# Calculated lattice parameter a, band gap and maximum zone-centre phonon frequency without LO shift of crystals with the zinc-blende structure

In the following table, 8 crystals with the zinc-blende structure are compared by their lattice parameter a, band gap and maximum zone-centre phonon frequency without LO shift, as calculated with PBE+D4 in VASP.

```json
[
  {"crystal": "AlP", "a (Å)": 5.4502, "band gap (eV)": 1.57, "max. phonon at Γ, no LO shift (cm⁻¹)": 441.8},
  {"crystal": "HgS", "a (Å)": 5.9246, "band gap (eV)": 0.00, "max. phonon at Γ, no LO shift (cm⁻¹)": 166.6},
  {"crystal": "BN", "a (Å)": 3.6078, "band gap (eV)": 4.47, "max. phonon at Γ, no LO shift (cm⁻¹)": 1046.4},
  {"crystal": "InP", "a (Å)": 5.8909, "band gap (eV)": 0.63, "max. phonon at Γ, no LO shift (cm⁻¹)": 296.1},
  {"crystal": "BP", "a (Å)": 4.5019, "band gap (eV)": 1.20, "max. phonon at Γ, no LO shift (cm⁻¹)": 823.2},
  {"crystal": "AlN", "a (Å)": 4.3673, "band gap (eV)": 3.32, "max. phonon at Γ, no LO shift (cm⁻¹)": 658.0},
  {"crystal": "HgTe", "a (Å)": 6.5471, "band gap (eV)": 0.00, "max. phonon at Γ, no LO shift (cm⁻¹)": 108.3},
  {"crystal": "HgSe", "a (Å)": 6.1833, "band gap (eV)": 0.00, "max. phonon at Γ, no LO shift (cm⁻¹)": 123.2}
]
```

- For the 3 crystals that contain mercury, the mean band gap comes to 0.00 eV, whereas the other crystals average 2.24 eV.
- There is a general tendency for the lattice parameter a to be smaller when the band gap is larger.
- Against this tendency, the lattice parameter a of AlP is larger than that of BP, 5.4502 Å as opposed to 4.5019 Å, even though AlP has the larger band gap of the two (1.57 eV as opposed to 1.20 eV).

Calculations with PBE+D4 generally underestimate band gaps compared with measurement.